**Calculated volume per atom and density of crystals that contain zinc**

We calculated the volume per atom and density of 14 crystals that contain zinc. The method was CHGNet 0.3.0. The calculations ran in the chgnet package. The mean atomic mass is not a result of the calculations. It follows from the formula.

```
crystal       structure  volume per atom (Å³)  density (g/cm³)  mean atomic mass (u)
ZnS         zinc blende                  20.2              4.0                    49
MgZnCd2O4        Cmc2_1                  14.5              5.4                    47
ZnO         zinc blende                  12.4              5.4                    41
Zn2TeSe             R3m                  26.6              5.3                    84
NaZnF3             Pnma                  12.2              3.9                    29
MgZnSiO4           C2/m                  10.9              4.0                    26
Zn2CdTe3           P3m1                  31.6              5.5                   104
La2ZnNiO6           R-3                  11.9              7.0                    50
ZnGeAsP      I2_12_12_1                  22.1              4.6                    61
ZnRh2O4          spinel                  11.6              6.9                    48
ZnCuAgSnS4          I-4                  21.9              4.6                    60
MgZn3O4              Pm                  12.4              4.8                    36
ZnTe        zinc blende                  29.7              5.4                    96
Mg2ZnCdO4          C2/m                  10.9              5.5                    36
```

Crystals with a higher mean atomic mass mostly have a larger volume per atom as well. Not every pair follows the trend. For ZnRh2O4, the mean atomic mass is 48 u and the volume per atom is 11.6 Å³. For MgZn3O4, they are 36 u and 12.4 Å³. So ZnRh2O4 has the higher mean atomic mass but the smaller volume per atom.